## Crystals that contain carbon: calculated Young's modulus, Debye temperature and density

The table below lists the calculated Young's modulus, Debye temperature and density of 18 crystals that contain carbon. All values were obtained with PET-OMat-S in UPET.

| crystal | Young's modulus (GPa) | elastic Debye temperature (K) | density (g/cm³) |
|---|---|---|---|
| Nb2V3WC3 (R3) | 255.0 | 492 | 8.368 |
| TiNb4CN4 (R3m) | 304.6 | 593 | 7.442 |
| YNbCS (R3m) | 202.8 | 487 | 5.878 |
| Si6GeC7 (I-4m2) | 408.7 | 1038 | 3.603 |
| Hf2NbCN2 (I4mm) | 373.4 | 522 | 11.550 |
| Ta3NbC2 (P3m1) | 277.8 | 396 | 13.010 |
| HfTa3C4 (C2/m) | 461.6 | 536 | 13.881 |
| Hf4CN3 (I4/mmm) | 389.0 | 495 | 13.405 |
| Ta3Nb3C5N (C2) | 347.6 | 527 | 10.150 |
| Mg2CdC3N6 (C2/m) | 88.0 | 465 | 3.243 |
| Ti6CrSiC4 (P-6m2) | 273.7 | 687 | 4.754 |
| Ta2MoCN2 (P-6m2) | 470.6 | 573 | 12.700 |
| HfTa2C3 (I4/mmm) | 463.2 | 540 | 13.744 |
| GePb3C2 (P3m1) | 50.3 | 174 | 8.467 |
| Nb4CN3 (P3m1) | 307.8 | 574 | 7.788 |
| SiGe4C (Cm) | 86.3 | 332 | 4.686 |
| WC (WC type) | 642.7 | 622 | 15.379 |
| Ti2CrWC4 (R-3m) | 393.3 | 685 | 8.001 |

In general, the Young's modulus is higher where the Debye temperature is higher, although the trend is not strict. An exception is Ti6CrSiC4: its Debye temperature is higher than that of HfTa3C4 (687 K against 536 K), yet its Young's modulus is lower (273.7 GPa against 461.6 GPa). TiNb4CN4 and Hf4CN3 likewise do not follow the pattern: with a Debye temperature of 593 K, TiNb4CN4 lies above Hf4CN3 at 495 K, but the Young's modulus of TiNb4CN4, 304.6 GPa, is lower than the 389.0 GPa found for Hf4CN3. The 3 crystals that contain silicon have a mean Debye temperature of 686 K, while the others average 512 K. The Debye temperature ranges from 174 K for GePb3C2 up to 1038 K for Si6GeC7.